Listed here are 13 crystals of two elements together with their minimum direct gaps. The values were computed with PBE in Quantum ESPRESSO 7.5. The crystal structures had been relaxed beforehand with a different method, rev-vdW-DF2. The mean atomic mass requires no calculation of the kind described here. It is fixed by the formula.

| crystal | mean atomic mass (u) | minimum direct gap (eV) |
|---|---|---|
| WTe2 (P6_3/mmc) | 146.3 | 1.0 |
| PbS (P6_3mc) | 119.6 | 0.6 |
| WSe2 (P6_3/mmc) | 113.9 | 1.5 |
| MoSe2 (P6_3/mmc) | 84.6 | 1.4 |
| WS2 (P6_3/mmc) | 82.7 | 1.8 |
| GeSe (Pnma) | 75.8 | 0.9 |
| CdS (NiAs type) | 72.2 | 0.6 |
| SnO (Pmn2_1) | 67.4 | 2.0 |
| GeF2 (P2_12_12_1) | 36.9 | 4.4 |
| SiC (zinc blende) | 20.0 | 4.5 |
| SiC (P6_3mc) | 20.0 | 3.1 |
| BN (P6_3/mmc) | 12.4 | 3.6 |
| BN (Fmm2) | 12.4 | 4.5 |

The data indicate that a smaller minimum direct gap is usually found alongside a higher mean atomic mass. Compared with CdS, WSe2 has a higher mean atomic mass, 113.9 u against 72.2 u. Its minimum direct gap, however, is larger: 1.5 eV against 0.6 eV. For the 3 entries that contain sulfur, the mean minimum direct gap comes to 1.0 eV. The rest of the table averages 2.7 eV.